## Computed refractive index and density for a set of crystals of space group P4_2/mnm

Calculations with LDA in VASP provide the refractive index and density of 6 crystals of space group P4_2/mnm, which are set out in the table below.

```
crystal  long-wavelength refractive index  density (g/cm³)
MgO                                   1.7            2.783
BeO                                   1.7            2.984
MgTe                                  2.3            3.721
SiO2                                  1.8            4.308
TiO2                                  2.8            4.374
HfO2                                  2.2            9.634
```

As a rough tendency, rather than a strict rule, the density is higher for those crystals whose refractive index is higher. The comparison between MgTe and SiO2 does not fit this picture. The refractive index of MgTe is 2.3, higher than the 1.8 of SiO2, but the density of MgTe is lower, at 3.721 g/cm³ compared with 4.308 g/cm³. Of all the crystals listed, HfO2 shows the highest density (9.634 g/cm³), while the lowest density belongs to MgO (2.783 g/cm³).